**Elastic constant C12 and minimum direct gap of crystals of four elements**

For 14 crystals of four elements, the elastic constant C12 and minimum direct gap were computed at the PBE+D3(BJ) level with SIESTA. The results are collected in the table.

```
crystal     structure  C12 (GPa)  minimum direct gap (eV)
Ga4SbAsP2       P-42m       46.7                     0.31
MgZn3Te2S2       P3m1       45.1                     0.62
InBAsP            R3m       44.0                     0.21
InBSbP            R3m       38.5                     0.77
Ba3ZnP2S       P4/mmm       36.0                     0.92
KAgSiF6         F-43m       30.5                     3.38
KPb2PCl2        P-6m2       27.4                     0.67
KSr2AsCl2       P-6m2       25.1                     0.73
KAgGeF6         F-43m       24.1                     2.13
KSr2AsBr2       P-6m2       22.7                     0.82
BaLiTeF        P4/nmm       22.2                     2.89
RbLuAsI           R3m       19.1                     2.10
K2MgH2F2       I4/mmm       17.9                     4.88
LuTlPI            R3m       17.5                     2.33
```

Crystals with a larger minimum direct gap tend to have a lower elastic constant C12. An exception is formed by KAgSiF6 and KSr2AsBr2: the minimum direct gap of KAgSiF6 (3.38 eV) is larger than that of KSr2AsBr2 (0.82 eV), yet its elastic constant C12 (30.5 GPa) is higher than that of KSr2AsBr2 (22.7 GPa).

The elastic constant C12 ranges from 17.5 GPa for LuTlPI to 46.7 GPa for Ga4SbAsP2. A mean elastic constant C12 of 35.0 GPa is found for the 6 crystals that contain phosphorus, compared with 25.8 GPa for the remainder.